This table holds calculated density of states near the Fermi level and maximum shift of a host atom for 11 silicon vacancies. The method is r2SCAN, and the program is VASP.

| crystal | crystal structure | defect | DOS within 0.4 eV of the Fermi level (states/eV per atom) | max. shift of a host atom (Å) |
|---|---|---|---|---|
| TiSi | Pnma | Si vacancy, cell of 31 atoms | 0.52 | 0.12 |
| TiSi2 | Cmcm | Si vacancy (8-fold site), cell of 29 atoms | 0.31 | 0.09 |
| Si7C | P-43m | Si vacancy (next to 1 C), cell of 31 atoms | 0.18 | 0.40 |
| ZrHfTi2Si8 | Pm | Si vacancy (site 6 of 8), cell of 23 atoms | 0.30 | 0.27 |
| Ta3NbSiC3 | Immm | Si vacancy, cell of 31 atoms | 0.37 | 0.15 |
| W3Mo2Si10 | C2/m | Si vacancy (next to 1 Mo, 5 Si and 4 W), cell of 29 atoms | 0.32 | 0.13 |
| Si3C | R-3m | Si vacancy (next to 3 C), cell of 31 atoms | 0.18 | 0.27 |
| Si4GeC3 | Pm | Si vacancy (site 4 of 8), cell of 31 atoms | 0.12 | 0.40 |
| Si5C | P-6m2 | Si vacancy (site 4 of 5), cell of 35 atoms | 0.17 | 0.45 |
| HfSi2 | Cmcm | Si vacancy (next to 4 Hf and 4 Si), cell of 29 atoms | 0.23 | 0.07 |
| FePdSi4 | R-3m | Si vacancy (7-fold site), cell of 23 atoms | 0.43 | 0.14 |

Crystals with a higher density of states near the Fermi level mostly have a smaller maximum shift of a host atom. Compare the Si vacancy in Ta3NbSiC3 and the Si vacancy in HfSi2. The density of states near the Fermi level of the Si vacancy in Ta3NbSiC3 is higher, 0.37 states/eV per atom against 0.23 states/eV per atom, but its maximum shift of a host atom is larger: 0.15 Å against 0.07 Å.